The mean nearest-neighbour distance and density of the 13 crystals that contain tellurium in the following table are calculated values, obtained with rSCAN as implemented in VASP 6.6.1. The mean atomic mass listed in the table is not a result of the calculations but follows directly from the chemical formula.

| crystal | mean nearest-neighbour distance (Å) | mean atomic mass (u) | density (g/cm³) |
|---|---|---|---|
| CdHgTeSe (R3m) | 2.7223 | 129.9 | 6.68 |
| ZnTe (P6_422) | 2.6921 | 96.5 | 6.18 |
| MgHgPb3Te5 (R3m) | 3.1290 | 148.4 | 7.71 |
| SnTe2 (Pa-3) | 2.9206 | 124.6 | 5.64 |
| Sn2TeS3 (Ima2) | 2.6329 | 76.9 | 4.90 |
| Be4Te3Se (P-43m) | 2.3469 | 62.2 | 4.87 |
| LiAlTe2 (I-42d) | 2.6649 | 72.3 | 3.98 |
| HfTe2 (Pa-3) | 2.9076 | 144.6 | 8.06 |
| GeBiSbTe4 (I-4m2) | 3.0360 | 130.5 | 6.62 |
| Na2Cd3Te4 (P-43m) | 2.9191 | 99.3 | 4.77 |
| Zn2TeS (P-4m2) | 2.4446 | 72.6 | 5.06 |
| Ca3TeC (Pm-3m) | 2.7139 | 52.0 | 3.43 |
| HgTe (zinc blende) | 2.8515 | 164.1 | 7.63 |

Of all the crystals in the table, MgHgPb3Te5 shows the largest mean nearest-neighbour distance (3.1290 Å) and Be4Te3Se the smallest (2.3469 Å). In general, a higher mean atomic mass goes along with a larger mean nearest-neighbour distance in this set. Sn2TeS3 and Ca3TeC go against this: Sn2TeS3 has the higher mean atomic mass of the two (76.9 u against 52.0 u), yet its mean nearest-neighbour distance is smaller (2.6329 Å against 2.7139 Å).